### Results for crystals that contain silicon: band gap on the k-point mesh, volume per atom and net spin moment per atom

This table contains 7 crystals that contain silicon. Their band gap on the k-point mesh, volume per atom and net spin moment per atom were not taken from experiment but calculated with PBE+U in VASP 6.6.1. A gap below 0.1 eV counts as zero. Unlike the other columns, the mean atomic mass is determined by the composition alone and does not come from the calculations.

| crystal | structure | gap on the k-point mesh (eV) | volume per atom (Å³) | mean atomic mass (u) | net moment per atom (μB) |
|---|---|---|---|---|---|
| Fe4SiO8 | P-1 | 2.36 | 11.3 | 29 | 0.00 |
| Ca4GdSiGe2 | I4/mcm | 0.00 | 27.1 | 61 | 0.00 |
| CoAg2Si2O6 | Fdd2 | 1.60 | 14.1 | 39 | 0.27 |
| LiVSiO5 | P2_1/m | 2.10 | 11.8 | 21 | 0.00 |
| EuSc2PtSi3 | Pnma | 0.00 | 19.0 | 74 | 1.04 |
| Eu5Mn2Si6 | R-3m | 0.00 | 25.2 | 80 | 2.84 |
| Cr2SiO5 | Cmc2_1 | 1.65 | 12.3 | 27 | 0.75 |

Averaged over the 4 crystals that contain oxygen, the band gap on the k-point mesh is 1.93 eV. For the other crystals the average is 0.00 eV. A tendency is seen for the volume per atom to be smaller where the band gap on the k-point mesh is larger.